This page collects calculated band gaps for 6 crystals that contain cobalt. The calculations were carried out in FLEUR MaX-R8.1 at the PW91 level. All structures had been relaxed beforehand, with r2SCAN. Mean atomic masses are taken from the formulas and are not results of the calculations.

\begin{tabular}{lrrr}
\hline
crystal & structure & mean atomic mass (u) & band gap (eV) \\
\hline
CoAgO2 & R-3m & 49.7 & 0.0 \\
NaCo2CuO4 & C2/m & 33.5 & 0.6 \\
LiCoO2 & R-3m & 24.5 & 1.1 \\
Na2Co4CuAgO8 & P-1 & 36.3 & 0.6 \\
NaCoO2 & R-3m & 28.5 & 1.0 \\
NaCo2AgO4 & C2/m & 39.1 & 0.6 \\
\hline
\end{tabular}

When the crystals are compared by band gap, those with the larger values are mostly found to have a lower mean atomic mass. The mean band gap is 0.4 eV for the 3 crystals that contain silver and 0.9 eV for all others.